Here you'll find 12 films that contain indium. For each, the surface energy, ionisation energy and band gap were calculated with PBE in the unnamed plane-wave code.

| crystal | crystal structure | film | surface energy (J/m²) | ionisation energy (eV) | band gap (eV) |
|---|---|---|---|---|---|
| CuInS2(11-20) | P6_3/mmc | 5.9 Å | 0.3 | 5.53 | 1.05 |
| AlIn2As2N(100) | Imm2 | 3.8 Å | 0.3 | 4.91 | 0.73 |
| GaInAs2(11-20) | P3m1 | 8.4 Å | 0.4 | 5.11 | 1.12 |
| In6SbAs2P3(10-10) | P31m | 19.5 Å | 0.4 | 4.79 | 0.41 |
| In4As2PN(010) | Cm | 8.3 Å | 0.4 | 5.12 | 0.77 |
| AlGa2In2As5(11-20) | R3m | 6.3 Å | 0.5 | 5.06 | 0.45 |
| LaInCu2O4(010) | C2/m | 9.1 Å | 0.6 | 3.98 | 1.20 |
| Al3InSb2P2(010) | Cm | 6.3 Å | 0.6 | 5.20 | 0.38 |
| In2CO(11-20) | P3m1 | 3.7 Å | 0.7 | 5.13 | 0.36 |
| ZnAlInO4(11-20) | R3m | 4.9 Å | 1.1 | 5.71 | 1.25 |
| YScAlInN4(010) | Cm | 5.3 Å | 1.2 | 3.88 | 0.81 |
| GaInO3(001) | C2/m | 11.9 Å | 1.3 | 6.48 | 0.51 |

The mean surface energy is 0.4 J/m² across the 5 crystals that contain arsenic, compared with 0.8 J/m² across the others. There is no clear connection between the surface energy and the ionisation energy for these crystals.